Here are calculated outward shift of the neighbours, defect formation energy and maximum shift of a host atom for 10 point defects in crystals that contain carbon. The calculations were done with PET-MAD-S 1.6 in UPET.

| crystal | crystal structure | defect | mean outward shift of neighbours (Å) | defect formation energy (eV) | max. shift of a host atom (Å) |
|---|---|---|---|---|---|
| Hf2Ta3C5 | Immm | Ta vacancy (site 2 of 2), cell of 29 atoms | 0.040 | 5.31 | 0.08 |
| Zr2CN | P4/mmm | N vacancy (site 2 of 2), cell of 47 atoms | 0.049 | 3.33 | 0.07 |
| Nb2InC | P6_3/mmc | Nb vacancy, cell of 31 atoms | -0.022 | 2.81 | 0.10 |
| TaC | I4/mmm | Ta vacancy, −1.6% biaxial strain in the (001) plane, cell of 31 atoms | -0.024 | 2.28 | 0.06 |
| Ti5Si3C | P6_3/mcm | C-on-Si antisite, cell of 36 atoms | -0.055 | 1.88 | 0.22 |
| SiC | Imm2 | Si vacancy (site 2 of 3), cell of 29 atoms | 0.258 | 1.34 | 0.31 |
| ZrTaC2 | P4/mmm | Ta-on-Zr antisite, cell of 32 atoms | -0.049 | 0.50 | 0.05 |
| Ca2Y2As2C | P-6m2 | C vacancy, cell of 27 atoms | 0.124 | 0.50 | 0.13 |
| Ge3C | P3m1 | Ge vacancy (next to 1 C), cell of 35 atoms | 0.146 | 0.23 | 0.50 |
| Si2GeC | P3m1 | Si-on-C antisite, +2% biaxial strain in the (0001) plane, cell of 36 atoms | 0.268 | -1.21 | 0.32 |

Where the maximum shift of a host atom is larger, the outward shift of the neighbours is usually larger too. The C-on-Si antisite in Ti5Si3C does not fit the trend. Compared with the N vacancy in Zr2CN, its maximum shift of a host atom is larger (0.22 Å against 0.07 Å), while its outward shift of the neighbours is smaller (-0.055 Å against 0.049 Å). Of all entries, the Si-on-C antisite in Si2GeC has the largest outward shift of the neighbours, at 0.268 Å, and the C-on-Si antisite in Ti5Si3C has the smallest, at -0.055 Å. For the defects, I used the neutral state and the pure elements as the source and sink of atoms.